# Computed substitution energy and distance to the site's neighbours for a set of titanium-doped crystals that contain nitrogen

The table lists the substitution energy and distance to the site's neighbours of 8 titanium-doped crystals that contain nitrogen, calculated with PBEsol in VASP.

\begin{tabular}{lrrrr}
\hline
crystal & crystal structure & defect & substitution energy (eV) & mean distance to neighbours (Å) \\
\hline
ZrMoN2 & P-6m2 & Ti-doped, cell of 36 atoms & -0.21 & 2.23 \\
Sc2AlN3 & Immm & Ti-doped, cell of 30 atoms & 0.24 & 2.12 \\
Zr4Ni2N & Fd-3m & Ti-doped, cell of 28 atoms & -0.06 & 2.51 \\
ZrNb2CN2 & Immm & Ti-doped, cell of 30 atoms & 0.02 & 2.17 \\
WMoN2 & P3m1 & Ti-doped, cell of 32 atoms & -2.88 & 2.15 \\
HfTa2NbN4 & P-6m2 & Ti-doped, cell of 32 atoms & -0.09 & 2.20 \\
W2MoN3 & P-6m2 & Ti-doped, cell of 24 atoms & -4.10 & 2.15 \\
Ga2InN3 & P6\_3mc & Ti-doped, cell of 36 atoms & -2.86 & 1.93 \\
\hline
\end{tabular}

Knowing the distance to the site's neighbours of a crystal in this table says little about its substitution energy. Ti-doped ZrNb2CN2 (distance to the site's neighbours 2.17 Å) and Ti-doped W2MoN3 (distance to the site's neighbours 2.15 Å) are close in distance to the site's neighbours but differ clearly in substitution energy, 0.02 eV against −4.10 eV. Only neutral defects are considered, and atoms are taken from or given to the pure elements.